Results for crystals of space group C2/m: formation energy and band gap

The table below holds the formation energy and band gap of 11 crystals of space group C2/m. All values were calculated with r2SCAN+D3(BJ) in VASP.

<table>
<tr><th>crystal</th><th>formation energy (eV/atom)</th><th>band gap (eV)</th></tr>
<tr><td>Zr2TiSe6</td><td>-1.4731</td><td>0.3</td></tr>
<tr><td>HfPtSe4</td><td>-0.9110</td><td>0.2</td></tr>
<tr><td>Nb2Sn3S10</td><td>-0.7939</td><td>0.2</td></tr>
<tr><td>TiSn2Se2S4</td><td>-0.7876</td><td>0.2</td></tr>
<tr><td>ReMoS4</td><td>-0.7371</td><td>0.0</td></tr>
<tr><td>TiSn3Se8</td><td>-0.6185</td><td>0.0</td></tr>
<tr><td>Ga3Te2S</td><td>-0.5082</td><td>1.3</td></tr>
<tr><td>Pt3Te4Se2</td><td>-0.4238</td><td>0.0</td></tr>
<tr><td>BiSbS3</td><td>-0.3625</td><td>1.2</td></tr>
<tr><td>Bi4Te3Se3</td><td>-0.3422</td><td>0.6</td></tr>
<tr><td>TeH4C9N2</td><td>0.1317</td><td>0.0</td></tr>
</table>

No crystal in the table exceeds the formation energy of TeH4C9N2 (0.1317 eV/atom), and none falls below that of Zr2TiSe6 (-1.4731 eV/atom). In this table, the formation energy and the band gap show no clear connection.